## Lattice parameter a and lattice parameter b across crystals of space group Immm that contain carbon

This table covers 10 crystals of space group Immm that contain carbon. Their lattice parameter a and lattice parameter b were calculated in UPET at the PET-OMat-S level. Calculations of this kind do not show whether all of these crystals can be made, and some exist only on paper.

```
crystal,a (Å),b (Å)
HfTa2V2C5,3.116,4.42
Nb2CrCN2,3.122,4.35
Ta4VC5,3.138,4.43
Nb3CN2,3.150,4.43
ZrTi2C3,3.163,4.49
Hf2VC3,3.179,4.52
Hf2Ta3C5,3.209,4.54
Hf4TiC5,3.246,4.60
Zr2NbCN2,3.250,4.52
ZrHf2C3,3.300,4.67
```

On the whole, entries whose lattice parameter b is larger also show a larger lattice parameter a. Hf2Ta3C5 runs against this trend: its lattice parameter b is larger than that of Zr2NbCN2 (4.54 Å against 4.52 Å), yet its lattice parameter a, at 3.209 Å, is smaller than the 3.250 Å of Zr2NbCN2. Mean lattice parameter b: 4.55 Å for the 5 crystals that contain hafnium, 4.44 Å for the others. Of all entries, ZrHf2C3 has the largest lattice parameter b, at 4.67 Å, and Nb2CrCN2 the smallest, at 4.35 Å.